# Calculated lattice parameter a and elastic constant C11 for crystals with the Heusler structure

The table below lists the lattice parameter a and elastic constant C11 of 12 crystals with the Heusler structure, as calculated with MACE-MPA-0 in MACE. Unlike the other columns, the mean atomic mass is not calculated but taken from the formula.

| crystal | a (Å) | mean atomic mass (u) | C11 (GPa) |
|---|---|---|---|
| Li2LaAl | 6.9550 | 44.94 | 95.7 |
| LiPd2Sn | 6.3483 | 84.62 | 105.6 |
| VMn2Tl | 6.2503 | 91.30 | 143.3 |
| FePd2Pt | 6.2389 | 115.94 | 142.8 |
| FePd2Rh | 6.2040 | 92.90 | 124.0 |
| AlIr2W | 6.1899 | 148.82 | 92.1 |
| MnNi2Sn | 6.0666 | 72.76 | 160.9 |
| Ni2AuGe | 6.0046 | 96.75 | 150.1 |
| InFeCo2 | 5.9799 | 72.13 | 212.2 |
| GaCo2Re | 5.8463 | 93.45 | 218.2 |
| GaFeCo2 | 5.7363 | 60.86 | 273.6 |
| TiFe2C | 5.3233 | 42.89 | 607.8 |

As the elastic constant C11 increases, the lattice parameter a mostly decreases. An exception is VMn2Tl. Its elastic constant C11 of 143.3 GPa exceeds the 92.1 GPa of AlIr2W, but its lattice parameter a, 6.2503 Å, is larger than that of AlIr2W, 6.1899 Å. Of the crystals listed, TiFe2C has the highest elastic constant C11, 607.8 GPa, and AlIr2W the lowest, 92.1 GPa.